Mean nearest-neighbour distance and electron affinity across a set of films that contain aluminium

Below, mean nearest-neighbour distance and electron affinity for 10 films that contain aluminium. All of it was calculated in VASP 6.6.1 at the r2SCAN level.

| crystal | crystal structure | film | mean nearest-neighbour distance (Å) | electron affinity (eV) |
|---|---|---|---|---|
| Al2SbAs(11-20) | R3m | 6.3 Å | 2.497 | 4.94 |
| Al5SbAs2P2(010) | Imm2 | 6.0 Å | 2.417 | 5.02 |
| Al2PN(100) | P-4m2 | 16.0 Å | 2.049 | 3.98 |
| Sc3AlInN5(010) | Imm2 | 9.0 Å | 2.163 | 2.75 |
| AlGa4As5(100) | Imm2 | 4.0 Å | 2.388 | 3.57 |
| Al4Sb2AsP(010) | Cm | 10.4 Å | 2.454 | 4.42 |
| AlBN2(11-20) | R3m | 4.3 Å | 1.570 | 3.35 |
| AlSb(110) | – | 9 Å, Sb at the surface | 2.658 | 4.09 |
| ScAlN2(010) | Cm | 5.1 Å | 1.884 | 2.12 |
| AlInSbP(11-20) | R3m | 10.7 Å | 2.469 | 4.14 |

Sort by mean nearest-neighbour distance and the electron affinity mostly climbs along, though a few crystals step out of line. Take AlSb(110) and Al5SbAs2P2(010): the mean nearest-neighbour distance is larger for AlSb(110) (2.658 Å against 2.417 Å), but the electron affinity is smaller (4.09 eV against 5.02 eV). The largest electron affinity belongs to Al5SbAs2P2(010), at 5.02 eV, and the smallest electron affinity to ScAlN2(010), at 2.12 eV.